Using SevenNet with SevenNet-0, the surface energy and mean nearest-neighbour distance were computed for 10 films that contain yttrium. The table below summarises the results.

| crystal | crystal structure | film | surface energy (J/m²) | mean nearest-neighbour distance (Å) |
|---|---|---|---|---|
| La2YCu3O6(110) | C2/m | 7.2 Å | 0.6 | 1.917 |
| YTaO4(100) | P2_1 | 15.5 Å | 1.0 | 2.030 |
| LuYO3(11-20) | P3m1 | 3.6 Å | 1.2 | 2.092 |
| Y2ScAlN4(11-20) | R-3m | 8.2 Å | 1.8 | 2.130 |
| YFe2Si2(100) | I4/mmm | 3.9 Å | 1.8 | 2.305 |
| YNi(010) | Pnma | 8.2 Å | 1.1 | 2.586 |
| YGa2(11-20) | P6/mmm | 6.3 Å | 1.1 | 2.724 |
| Y2Al2SiGe(010) | Amm2 | 8.0 Å | 1.1 | 2.749 |
| YGaPb(10-10) | P-62m | 13.3 Å | 0.7 | 2.935 |
| YMgTl(10-10) | P-62m | 12.9 Å | 0.8 | 3.012 |

The surface energy and the mean nearest-neighbour distance did not appear to be related in any clear way for these crystals. No crystal in the table exceeded YMgTl(10-10) in mean nearest-neighbour distance (3.012 Å), and none fell below La2YCu3O6(110) (1.917 Å).